The following table holds minimum direct gaps of 9 crystals that contain oxygen, as computed with r2SCAN+D3(BJ)-ATM in the unnamed code. The structures come from an earlier relaxation with r2SCAN, a different method from the one used here. The mean atomic mass is not a calculated result. It follows directly from the formula.

```
crystal	structure	mean atomic mass (u)	minimum direct gap (eV)
LaYO3	R32	55.2	4.734
AlInCu2O4	P-3m1	41.6	1.827
HfTi3O8	C222	37.5	2.677
LiNbO2	P6_3/mmc	33.0	1.843
HfSi3O8	C222	32.6	5.659
Sc2Ge2O7	C2/m	31.6	5.169
Si2GeSnO8	P1	31.3	3.920
YScSi2O7	C2	27.5	5.514
SiO2	C222_1	20.0	6.331
```

- The minimum direct gap spans from 1.827 eV for AlInCu2O4 to 6.331 eV for SiO2.
- The minimum direct gap and the mean atomic mass tend to move in opposite directions: a larger minimum direct gap usually comes with a lower mean atomic mass.
- LaYO3 and LiNbO2 do not fit the tendency. With the larger minimum direct gap (4.734 eV against 1.843 eV), LaYO3 still has the higher mean atomic mass (55.2 u against 33.0 u).
- For the 4 entries that contain silicon, the mean minimum direct gap comes to 5.356 eV. The other entries give 3.250 eV.